Computed formation energy and density of states near the Fermi level: crystals that contain zirconium

For this exercise we took 15 crystals that contain zirconium and calculated their formation energy and density of states near the Fermi level with PBEsol, using Quantum ESPRESSO 7.5. The results are in the table. Unlike the other columns, the mean atomic mass needed no calculation. We worked it out from the formula.

```
crystal     structure  mean atomic mass (u)  formation energy (eV/atom)  DOS within 0.2 eV of the Fermi level (states/eV per atom)
Zr2FePd3         R-3m                  92.9                      -0.431                                                       1.08
Zr2ZnAl2Ni       C2/m                  60.1                      -0.436                                                       0.74
ZrRuWN3           P-6                  69.7                      -0.368                                                       0.70
ZrCoSi4          Amm2                  43.7                      -0.407                                                       0.55
ZrCo2Si2       I4/mmm                  53.1                      -0.872                                                       0.50
Zr2TiNiSi4         Pm                  50.2                      -0.699                                                       0.49
Zr2HfTiN2          Pm                  72.8                      -1.396                                                       0.48
ZrNbSi2        Pmc2_1                  60.1                      -0.817                                                       0.46
Zr2MoN3          Immm                  53.4                      -1.428                                                       0.42
Zr3MoC4          C2/m                  52.2                      -0.707                                                       0.34
ZrHfN2            R3m                  74.4                      -1.576                                                       0.34
ZrNbC2           R-3m                  52.0                      -0.817                                                       0.31
ZrMoN2          P-3m1                  53.8                      -1.047                                                       0.31
ZrHf3CN3         Pmm2                  85.1                      -1.755                                                       0.29
ZrHf3C2N2          Pm                  84.8                      -1.534                                                       0.25
```

The highest formation energy in the table belonged to ZrRuWN3, with -0.368 eV/atom, and the lowest to ZrHf3CN3, with -1.755 eV/atom. Next we compared the density of states near the Fermi level with the formation energy. Crystals with a higher density of states near the Fermi level mostly had a higher formation energy as well, though not in every case.

The trend breaks for Zr2HfTiN2 and Zr3MoC4. Although the density of states near the Fermi level of Zr2HfTiN2 is higher (0.48 states/eV per atom, compared with 0.34 states/eV per atom for Zr3MoC4), the formation energy of Zr2HfTiN2 is lower (-1.396 eV/atom, compared with -0.707 eV/atom). We split the table into two groups. The 4 crystals that contain hafnium had a mean formation energy of -1.565 eV/atom, and the rest had a mean of -0.730 eV/atom.